# Crystals of space group C2 that contain oxygen compared by band gap and volume per atom

This table covers 17 crystals of space group C2 that contain oxygen. Their band gap and volume per atom were calculated in VASP 6.6.1 at the PBEsol level.

| crystal | band gap (eV) | volume per atom (Å³) |
|---|---|---|
| TiSi2GeO8 | 4.432 | 16.53 |
| Ga3AsP2O12 | 3.719 | 13.26 |
| AuBiP2O7 | 3.196 | 14.06 |
| Ge3SnO8 | 2.753 | 15.21 |
| HfTiO4 | 2.459 | 12.60 |
| SnO2 | 2.284 | 26.91 |
| BaTi2O5 | 2.095 | 12.63 |
| AuAsP2O7 | 1.996 | 12.73 |
| AuSbP2O7 | 1.882 | 13.47 |
| LiCu4BiO4 | 0.826 | 13.21 |
| Zn2CuO3 | 0.000 | 11.64 |
| Sr3Cu2PbO6 | 0.000 | 14.38 |
| MgZn3Hg2O6 | 0.000 | 13.52 |
| Al5BO | 0.000 | 17.80 |
| WC3O8 | 0.000 | 9.28 |
| Ta2FeCuO7 | 0.000 | 12.81 |
| HfV2O6 | 0.000 | 20.18 |

No clear link between band gap and volume per atom appears in these data. The 3 crystals that contain titanium have a mean band gap of 2.995 eV, the others 1.190 eV.